**Exercise on crystals that contain hafnium: formation energy, density and volume per atom**

For this exercise we calculated the formation energy, density and volume per atom of 10 crystals that contain hafnium with PET-MAD-S 1.6, using UPET 0.3.1, and collected the results in the table.

```json
[
  {"crystal": "HfTa2NbN4", "structure": "Cmmm", "formation energy (eV/atom)": -1.263, "density (g/cm³)": 13.1, "volume per atom (Å³)": 10.9},
  {"crystal": "ZrHf2Ta2N5", "structure": "Imm2", "formation energy (eV/atom)": -1.563, "density (g/cm³)": 12.9, "volume per atom (Å³)": 11.3},
  {"crystal": "HfTaC2", "structure": "P2/m", "formation energy (eV/atom)": -0.953, "density (g/cm³)": 13.6, "volume per atom (Å³)": 11.7},
  {"crystal": "Zr2HfN3", "structure": "P-3m1", "formation energy (eV/atom)": -1.964, "density (g/cm³)": 9.3, "volume per atom (Å³)": 12.0},
  {"crystal": "HfSiGeN4", "structure": "P2_1/m", "formation energy (eV/atom)": -1.001, "density (g/cm³)": 6.1, "volume per atom (Å³)": 13.0},
  {"crystal": "HfTiSi3Ge", "structure": "C2", "formation energy (eV/atom)": -0.446, "density (g/cm³)": 6.9, "volume per atom (Å³)": 15.5},
  {"crystal": "HfSeSN2", "structure": "I-4m2", "formation energy (eV/atom)": -0.200, "density (g/cm³)": 6.8, "volume per atom (Å³)": 15.6},
  {"crystal": "HfTiSiGe", "structure": "Pmmm", "formation energy (eV/atom)": -0.445, "density (g/cm³)": 8.2, "volume per atom (Å³)": 16.6},
  {"crystal": "HfPtGe2", "structure": "Pmn2_1", "formation energy (eV/atom)": -0.497, "density (g/cm³)": 12.0, "volume per atom (Å³)": 18.0},
  {"crystal": "Ca3Hf3Sn2C2", "structure": "P-4m2", "formation energy (eV/atom)": -0.434, "density (g/cm³)": 7.4, "volume per atom (Å³)": 20.6}
]
```

Of the crystals in the table, Ca3Hf3Sn2C2 has the largest volume per atom, 20.6 Å³, and HfTa2NbN4 has the smallest, 10.9 Å³. Crystals with a higher formation energy mostly have a larger volume per atom as well, although this is a tendency rather than a strict rule. The tendency does not hold for HfTa2NbN4 and Zr2HfN3. The formation energy of HfTa2NbN4 is higher, -1.263 eV/atom against -1.964 eV/atom, but its volume per atom, 10.9 Å³, is smaller than that of Zr2HfN3, 12.0 Å³. Split the table into the 3 crystals that contain tantalum and the rest. The mean volume per atom is 11.3 Å³ in the first group and 15.9 Å³ in the second.